Calculated values (PBEsol, the unnamed code) of the lattice parameter a, elastic constant C13 and elastic constant C44 for 8 crystals of space group I4/m that contain tungsten follow.

```
crystal    a (Å)  C13 (GPa)  C44 (GPa)
Co4W      5.6344        222        181
Cu4W      5.6394        167         71
Ni4W      5.6669        224        160
Ba2CaWO6  5.8805         76         21
Ru4W      6.0374        260        225
Pd4W      6.1662        208        133
Pt4W      6.2124        247        163
Au4W      6.3548        187         44
```

The largest lattice parameter a in the table belongs to Au4W (6.3548 Å), the smallest to Co4W (5.6344 Å). No clear link between lattice parameter a and elastic constant C44 appears here. Replacing one element by the next one down its group raises the lattice parameter a each time: Ni4W 5.6669 Å, Pd4W 6.1662 Å, Pt4W 6.2124 Å.